For 6 crystals of two elements, band gaps were computed using r2SCAN in GPAW, and the results are collected below. Structures used here were first relaxed at the r2SCAN+D3(BJ) level. Unlike the other columns, the mean atomic mass needs no calculation, only the formula.

```
crystal  structure  mean atomic mass (u)  band gap (eV)
HgBr2       Cmc2_1                120.13            2.7
ZrCl4         P2/c                 46.60            4.0
BaS2        I4/mmm                 67.15            1.6
TiTe2         Pa-3                101.02            0.0
ZnSe      wurtzite                 72.18            2.0
ZrCl3     P6_3/mcm                 49.39            0.0
```

Within this set, the mean atomic mass cannot be read off from the band gap.